Calculated Drude plasma energy, volume per atom and product of resistivity and mean free path for crystals of space group Pmma

For this exercise we calculated the Drude plasma energy, volume per atom and product of resistivity and mean free path of 9 crystals of space group Pmma with r2SCAN, using the unnamed plane-wave code, and collected the results in the table.

```
crystal,Drude plasma energy (eV),volume per atom (Å³),resistivity × mean free path (×10⁻¹⁶ Ω m²)
IrMo,6.99,14.727,6.776
IrW,6.73,14.874,7.387
TiAl,3.69,16.019,12.413
NbIr,6.42,15.949,7.054
AgMo,5.42,16.220,8.293
AlCu,5.76,12.989,15.618
TiNi,4.19,13.377,10.416
TiIn,3.54,19.123,13.134
ZnCu,9.63,12.451,7.179
```

Compare the Drude plasma energy with the volume per atom: where the first is higher, the second is usually smaller. A counterexample is found in NbIr and TiNi: 6.42 eV against 4.19 eV in Drude plasma energy, so NbIr has the higher Drude plasma energy, but 15.949 Å³ against 13.377 Å³ in volume per atom, so its volume per atom is larger. Of the crystals in the table, TiIn has the largest volume per atom, 19.123 Å³, and ZnCu has the smallest, 12.451 Å³.